### Summary of change in volume per atom, distance to the site's neighbours and maximum gap near the Fermi level for point defects in crystals that contain sulfur

This memo covers 11 point defects in crystals that contain sulfur. Their change in volume per atom, distance to the site's neighbours and maximum gap near the Fermi level were calculated with SIESTA using LDA, and the results are tabulated below.

| crystal | crystal structure | defect | change in volume (%) | mean distance to neighbours (Å) | max. gap near the Fermi level (eV) |
|---|---|---|---|---|---|
| WS2 | P6_3/mmc | 6.25% As | 0.2 | 2.52 | 0.559 |
| Zn3TeSeS | P3m1 | P-doped, cell of 24 atoms | -1.4 | 2.26 | 0.811 |
| NbCu3S4 | P-43m | 12.5% P | 0.1 | 2.32 | 1.427 |
| ReSeS | P-1 | 25% Cl | 1.2 | 2.56 | 0.784 |
| LiHS | Pmc2_1 | 25% Mn | -7.5 | 2.33 | 0.208 |
| ZnS | P6_3mc | 6.25% Al, +0.5% biaxial strain in the (0001) plane | 0.3 | 2.29 | 2.345 |
| CdS | wurtzite | Br-doped, +0.75% biaxial strain in the (0001) plane, cell of 36 atoms | 1.0 | 2.83 | 1.049 |
| ZrHf3S8 | C2/m | 6.25% Br | 0.8 | 2.72 | 0.479 |
| Zn3CdSe2S2 | P3m1 | 16.7% In | 4.9 | 2.71 | 0.258 |
| CdHgS2 | R3m | Al-doped, cell of 28 atoms | -0.5 | 2.30 | 0.307 |
| Mg3SeS2 | P3m1 | Te-doped, cell of 24 atoms | 3.2 | 2.70 | 2.440 |

At the top of the range for maximum gap near the Fermi level is Te-doped Mg3SeS2, with 2.440 eV. At the bottom is LiHS with 25% Mn, with 0.208 eV. The maximum gap near the Fermi level and the change in volume per atom do not appear to be related in any consistent way here.